Given: the lattice parameter b and Poisson's ratio of 6 crystals of space group P2/m that contain sulfur, as calculated with SevenNet-l3i5+D3(BJ) in SevenNet 0.13.0.

```
crystal   b (Å)  Poisson's ratio
Bi4Te4SO  4.136             0.34
PtSnS4    3.617             0.26
Hf3PtS8   3.590             0.29
HfPtS4    3.571             0.29
Hf3TiS8   3.549             0.23
TiPtS4    3.469             0.30
```

Across this table, Poisson's ratio and lattice parameter b vary without a clear connection.